# Calculated Fermi velocity and density of states near the Fermi level of crystals of three elements

Listed here are the Fermi velocity and density of states near the Fermi level of 16 crystals of three elements, as obtained from r2SCAN calculations run in the unnamed plane-wave code.

```
crystal     structure  mean Fermi velocity (×10⁵ m/s)  DOS within 0.2 eV of the Fermi level (states/eV per atom)
Ta2SiC         P4/mmm                            7.25                                                      0.427
TiAlCu2          P4mm                            3.94                                                      0.578
TiMoC            P3m1                            2.02                                                      0.455
NiCu2Pt        P4/mmm                            3.06                                                      1.077
NiAgW2           Pmmm                            3.96                                                      0.959
Zn2AuPd       Heusler                           12.11                                                      0.292
MnRu2Ge       Heusler                            3.39                                                      0.604
NbMoN2           R-3m                            5.44                                                      0.661
NbWMo2           P2/m                            7.71                                                      0.430
AlCuAg   half-Heusler                           11.90                                                      0.368
NbVC2            R-3m                            4.90                                                      0.426
WMoN              R3m                            4.00                                                      0.524
Ti2TaW        Heusler                            3.97                                                      1.735
CaAlGe          P-6m2                            6.98                                                      0.327
InAuSe2          R-3m                            5.57                                                      0.424
PtIrSi   half-Heusler                           11.04                                                      0.279
```

No crystal in the table exceeds the density of states near the Fermi level of Ti2TaW, which is 1.735 states/eV per atom, and none falls below that of PtIrSi, which is 0.279 states/eV per atom. Crystals with a higher density of states near the Fermi level mostly have a lower Fermi velocity.

Compare Ti2TaW with TiMoC. The density of states near the Fermi level of Ti2TaW is higher (1.735 states/eV per atom against 0.455 states/eV per atom), while its Fermi velocity is higher (3.97 ×10⁵ m/s against 2.02 ×10⁵ m/s), contrary to the tendency. If we separate the 4 crystals that contain tungsten from the rest, their mean density of states near the Fermi level is 0.912 states/eV per atom, against 0.493 states/eV per atom for the rest.